## Computed change in volume per atom, substitution energy, distance to the site's neighbours and density of states near the Fermi level of selected point defects in crystals that contain silicon

Calculations were carried out with the unnamed code at the HSE06 level for 8 point defects in crystals that contain silicon. The change in volume per atom, substitution energy, distance to the site's neighbours and density of states near the Fermi level obtained are listed below.

| crystal | crystal structure | defect | change in volume (%) | substitution energy (eV) | mean distance to neighbours (Å) | DOS within 0.4 eV of the Fermi level (states/eV per atom) |
|---|---|---|---|---|---|---|
| TaSi4C5 | P3m1 | Ga-doped, cell of 40 atoms | -0.9 | -0.344 | 2.0303 | 0.0 |
| WMoSi2Ge2 | Amm2 | Zr-doped, cell of 36 atoms | 1.6 | 0.063 | 2.7098 | 0.2 |
| Sc5Si3 | P6_3/mcm | Zr-doped, cell of 48 atoms | 0.0 | 0.099 | 2.8420 | 0.4 |
| Ni3Si | Cu3Au type | Sb-doped, cell of 32 atoms | 2.5 | 1.141 | 2.5388 | 0.3 |
| Ta5Si3 | I4/mcm | In-doped, cell of 32 atoms | 1.7 | 2.012 | 2.8524 | 0.3 |
| CoSi2 | fluorite | Cd-doped, cell of 48 atoms | 2.9 | 3.604 | 2.6145 | 0.2 |
| WSi2 | I4/mmm | Al-doped, cell of 27 atoms | 0.9 | 3.695 | 2.6483 | 0.1 |
| NiSi2 | fluorite | Ga-doped, cell of 24 atoms | 4.7 | 3.726 | 2.4913 | 0.3 |

The substitution energy ranges from -0.344 eV for Ga-doped TaSi4C5 to 3.726 eV for Ga-doped NiSi2. The substitution energy and the change in volume per atom are found to rise together in most cases.

Al-doped WSi2 goes against this: its substitution energy is higher than that of Sb-doped Ni3Si (3.695 eV against 1.141 eV), yet its change in volume per atom is smaller (0.9 % against 2.5 %). Although Al-doped WSi2 and Ga-doped NiSi2 have almost equal substitution energies (3.695 eV and 3.726 eV), a clear difference in the change in volume per atom is found, with 0.9 % against 4.7 %. All defects are neutral. Their energies are given for atoms exchanged with the pure elements.